Crystals of space group P3m1: mean nearest-neighbour distance, formation energy and longitudinal speed of sound

Listed below are the mean nearest-neighbour distance, formation energy and longitudinal speed of sound of 9 crystals of space group P3m1, as calculated with MACE-MPA-0 in MACE. No calculation is needed for the mean atomic mass, which follows from the formula alone.

```
crystal       mean nearest-neighbour distance (Å)  mean atomic mass (u)  formation energy (eV/atom)  longitudinal speed of sound (km/s)
GePb2C                                      2.442                 124.8                       0.945                                 3.0
SrZnAl2As                                   2.652                  56.4                      -0.301                                 3.6
GeSn2C                                      2.337                  80.5                       0.572                                 4.0
Si2Ge3C                                     2.189                  47.7                       0.348                                 5.5
ScZrAl                                      2.873                  54.4                      -0.334                                 5.9
AlGa2AsP2                                   2.393                  50.5                      -0.466                                 5.9
NbVN                                        2.062                  52.6                      -0.838                                 6.4
Si6GeSn2C7                                  1.979                  35.2                       0.188                                 6.9
BaSr2Ti2SnO9                                2.143                  44.7                      -2.954                                 7.1
```

The highest longitudinal speed of sound in the table belongs to BaSr2Ti2SnO9, at 7.1 km/s, and the lowest to GePb2C, at 3.0 km/s. Across the table, a lower longitudinal speed of sound is mostly found in crystals whose mean atomic mass is higher. Not every pair follows this. NbVN has a higher mean atomic mass than Si2Ge3C, 52.6 u against 47.7 u, yet its longitudinal speed of sound is higher: 6.4 km/s against 5.5 km/s.